The table lists the band gap on the k-point mesh, volume per atom and maximum atomic spin moment of 10 crystals of space group I4_1/amd that contain iron, calculated with PBE+U in VASP. A gap below 0.1 eV counts as zero. The column for mean atomic mass is taken from the formula of each crystal rather than calculated.

\begin{tabular}{lrrrr}
\hline
crystal & gap on the k-point mesh (eV) & mean atomic mass (u) & volume per atom (Å³) & max. spin moment of an atom (μB) \\
\hline
EuGa2Fe9 & 0.00 & 66.17 & 14.05 & 6.72 \\
Fe2Tc2O7 & 0.00 & 37.97 & 11.58 & 3.76 \\
GdFe9Ge2 & 0.00 & 67.09 & 13.51 & 7.04 \\
FeRh2O4 & 1.04 & 46.52 & 11.65 & 3.71 \\
Fe2HgO4 & 1.15 & 53.75 & 12.62 & 4.28 \\
Fe2Cu2O3 & 1.21 & 40.97 & 13.40 & 3.73 \\
GeFe2O4 & 1.68 & 35.47 & 11.09 & 3.74 \\
Ta2Fe2O7 & 2.50 & 53.23 & 12.51 & 3.79 \\
TiFe2O4 & 2.81 & 31.94 & 11.49 & 3.73 \\
FeAl2O4 & 2.96 & 24.83 & 10.02 & 3.71 \\
\hline
\end{tabular}

Sorting by band gap on the k-point mesh roughly reverses the order by mean atomic mass: a larger band gap on the k-point mesh mostly goes with a lower mean atomic mass. Fe2HgO4 and Fe2Tc2O7 break the pattern. Fe2HgO4 has the larger band gap on the k-point mesh, 1.15 eV to 0.00 eV, but its mean atomic mass is higher, 53.75 u to 37.97 u.